This table collects 7 crystals that contain oxygen together with their minimum optical phonon frequency, mean nearest-neighbour distance and density. The values come from calculations with HISS+SOC, run in the unnamed code. The mean atomic mass in the table is not a result of the calculations. It follows directly from the chemical formula.

```
crystal   structure  mean atomic mass (u)  min. optical phonon at Γ (cm⁻¹)  mean nearest-neighbour distance (Å)  density (g/cm³)
Ca2ZnWO6       I4/m                 42.54                          -139.68                                2.011             6.08
MgBi2O6        C2/m                 59.81                          -143.45                                1.995             7.51
BaW2O6         C2/m                 66.78                            85.24                                1.972             7.43
SrW2O6         C2/m                 61.25                           114.33                                1.952             7.36
IrO2         rutile                 74.74                           -91.55                                1.943            11.92
WO3       ReO3 type                 57.96                          -294.53                                1.882             7.22
MgP2O6         C2/m                 20.25                          -306.23                                1.566             2.99
```

Crystals with a higher mean atomic mass mostly have a higher minimum optical phonon frequency as well. IrO2 and SrW2O6 go against this. With 74.74 u, IrO2 has the higher mean atomic mass (for SrW2O6 it is 61.25 u), but the minimum optical phonon frequency of IrO2, -91.55 cm⁻¹, is lower than that of SrW2O6, 114.33 cm⁻¹. The highest minimum optical phonon frequency belongs to SrW2O6 (114.33 cm⁻¹), and the lowest to MgP2O6 (-306.23 cm⁻¹). A quick word on reading this table: a negative phonon frequency here stands for an imaginary frequency. It tells us that the structure is not stable in this form.